## Calculated elastic constant C12 and formation energy of crystals of space group P3m1

Listed here are 11 crystals of space group P3m1 together with their elastic constant C12 and formation energy, each calculated with SevenNet-l3i5 in SevenNet.

```
crystal    C12 (GPa)  formation energy (eV/atom)
Zn4SeS3        51.25                     −0.7757
InAuPdSn       76.13                     −0.3681
CaZnCd2O4      78.60                     −1.5306
TaNbVN3        99.33                     −1.0282
Al3NiCu       100.96                     −0.4334
GaIn3N4       101.16                     −0.0424
Al3CuIr       110.07                     −0.6293
ZrWC          114.75                     −0.3409
ZrHfSiN3      130.38                     −1.0892
AlMoN2        158.39                     −0.6439
ZrHfVN3       177.83                     −1.4681
```

The formation energy and the elastic constant C12 do not appear to be related in any clear way here.